The table below lists the ionisation energy, electron affinity and band gap of 6 films that contain zinc. All values were calculated with PBEsol in GPAW 26.7.0.

```
crystal,crystal structure,film,ionisation energy (eV),electron affinity (eV),band gap (eV)
NaZnAs(100),P4/nmm,4.1 Å,3.271,2.8,0.492
ZnBe2CdTe3Se(010),Cm,10.3 Å,5.498,3.6,1.904
ZnCdSe2(11-20),P3m1,6.2 Å,5.864,3.9,1.937
MgZnSe2(11-20),P3m1,10.2 Å,5.969,3.7,2.267
Zn2SO(010),Cm,5.2 Å,6.198,4.0,2.175
TiZnO3(11-20),R-3,10.1 Å,7.028,4.5,2.572
```

Of all crystals in the table, TiZnO3(11-20) has the largest electron affinity, at 4.5 eV. The smallest electron affinity belongs to NaZnAs(100), at 2.8 eV. As a rule, a larger electron affinity goes with a higher ionisation energy, though the rule need not hold for every pair. Compare ZnCdSe2(11-20) with MgZnSe2(11-20). The electron affinity is 3.9 eV for ZnCdSe2(11-20) and 3.7 eV for MgZnSe2(11-20). The ionisation energy, however, is 5.864 eV for ZnCdSe2(11-20) and 5.969 eV for MgZnSe2(11-20), so it is lower for ZnCdSe2(11-20).